Computed longitudinal speed of sound and Debye temperature across crystals of space group P-4m2

We calculated the longitudinal speed of sound and Debye temperature for 10 crystals of space group P-4m2 using HSE06 in VASP, and the results are gathered in the table.

| crystal | longitudinal speed of sound (km/s) | elastic Debye temperature (K) |
|---|---|---|
| MgCdS2 | 4.99 | 278 |
| B2AsP | 9.32 | 854 |
| B2PN | 13.07 | 1352 |
| Nb2Co2SiGe | 6.98 | 536 |
| Mg2SeS | 5.34 | 307 |
| B2SbAs | 6.89 | 575 |
| MgCdTe2 | 3.48 | 177 |
| B2AsN | 9.79 | 955 |
| Li2Mg2BiAs | 4.42 | 314 |
| MgCdSe2 | 4.04 | 217 |

- There is a general tendency for a higher longitudinal speed of sound to go with a higher Debye temperature. Do not expect it to hold for every pair.
- The trend does not hold for MgCdS2 compared with Li2Mg2BiAs. Although MgCdS2 has the higher longitudinal speed of sound, 4.99 km/s against 4.42 km/s, its Debye temperature of 278 K is lower than the 314 K of Li2Mg2BiAs.
- The 4 crystals that contain boron have a mean Debye temperature of 934 K. The others average 305 K.
- In MgCdS2 278 K, MgCdSe2 217 K, MgCdTe2 177 K, a single element moves down its group from one entry to the next, and each step brings a drop in the Debye temperature.